## Refractive index at 589 nm, median optical transition energy and Poisson's ratio of crystals of space group P4/mmm that contain oxygen

The table holds the refractive index at 589 nm, median optical transition energy and Poisson's ratio of 7 crystals of space group P4/mmm that contain oxygen. All values are my own calculations with PBEsol, run in VASP.

```
crystal	refractive index at 589 nm	median optical transition energy (eV)	Poisson's ratio
SrCaTi2O6	2.867	5.57	0.250
Sr2SiGeO6	2.229	10.18	0.212
ZrTiPb2O6	3.116	5.37	0.286
Sr2TaAlO6	2.304	8.37	0.232
SrCaSn2O6	2.180	8.07	0.266
Sr2ZrSnO6	2.188	8.11	0.259
TaAlPb2O6	2.861	5.86	0.258
```

In this set the Poisson's ratio is lowest for Sr2SiGeO6 (0.212) and highest for ZrTiPb2O6 (0.286). There is a tendency for the median optical transition energy to be lower in crystals whose Poisson's ratio is higher, but it does not hold for every pair. Compare SrCaSn2O6 with SrCaTi2O6: the first has the higher Poisson's ratio (0.266 against 0.250) and still the higher median optical transition energy (8.07 eV against 5.57 eV). Sr2ZrSnO6 and TaAlPb2O6 are almost equal in Poisson's ratio, at 0.259 and 0.258. Their median optical transition energies, 8.11 eV and 5.86 eV, are not.